Below, the density and mean nearest-neighbour distance of 14 crystals that contain gallium are shown. These values were obtained from MACE-MPA-0 calculations in MACE 0.3.16.

| crystal | density (g/cm³) | mean nearest-neighbour distance (Å) |
|---|---|---|
| AlGa3In4N8 (Pm) | 6.15 | 1.998 |
| YGa3N4 (P-6m2) | 5.64 | 2.075 |
| Ti2Ga (P6_3/mmc) | 5.64 | 2.659 |
| Ti6GaBSb (P-6) | 5.62 | 2.540 |
| Al2Ga2PdGe (R3m) | 5.51 | 2.546 |
| GaIn3Te2Se2 (C2) | 5.38 | 2.740 |
| GaInAs2 (C2) | 5.20 | 2.541 |
| Sc2GaIn2Sb5 (Imm2) | 4.76 | 2.794 |
| GaAlN2 (Pmn2_1) | 4.64 | 1.916 |
| GaAlN2 (Pmc2_1) | 4.63 | 1.918 |
| Sc2Al4GaInO12 (P-1) | 4.46 | 1.846 |
| Ga2S3 (Cc) | 3.40 | 2.272 |
| Al2Ga3P5 (R3m) | 3.33 | 2.379 |
| Al3Ga2InP6 (Pm) | 3.32 | 2.394 |

The density and the mean nearest-neighbour distance are not related in any clear way here. The mean nearest-neighbour distance ranges from 1.846 Å for Sc2Al4GaInO12 to 2.794 Å for Sc2GaIn2Sb5. YGa3N4 and Ti6GaBSb have nearly the same density: 5.64 g/cm³ and 5.62 g/cm³. Their mean nearest-neighbour distance differs clearly, 2.075 Å against 2.540 Å.